Computed work function, net spin moment per atom and density of states near the Fermi level across films with (010) faces

For this screening we calculated the work function, net spin moment per atom and density of states near the Fermi level of 6 films with (010) faces using PBE as implemented in GPAW, and the results are collected in the table.

| crystal | crystal structure | film | work function (eV) | net moment per atom (μB) | DOS within 0.2 eV of the Fermi level (states/eV per atom) |
|---|---|---|---|---|---|
| Al3CoNi2(010) | Cmmm | 6.1 Å | 4.87 | 0.0 | 0.50 |
| TaVO4(010) | Cmmm | 13.5 Å | 4.80 | 0.3 | 0.54 |
| NbMn(010) | Cmmm | 4.5 Å | 4.36 | 0.4 | 1.12 |
| FeCoB2(010) | Amm2 | 4.3 Å | 4.68 | 0.5 | 0.89 |
| Mn2WB4(010) | Immm | 4.6 Å | 5.03 | 0.5 | 0.60 |
| MnCoP(010) | Pnma | 6.9 Å | 4.54 | 1.0 | 0.67 |

Mn2WB4(010) stands out with the largest work function in the table (5.03 eV), and NbMn(010) has the smallest work function (4.36 eV). The work function and the density of states near the Fermi level pull in opposite directions. A larger work function usually means a lower density of states near the Fermi level. Compare FeCoB2(010) with MnCoP(010): the work function is larger for FeCoB2(010) (4.68 eV against 4.54 eV), while the density of states near the Fermi level is higher (0.89 states/eV per atom against 0.67 states/eV per atom).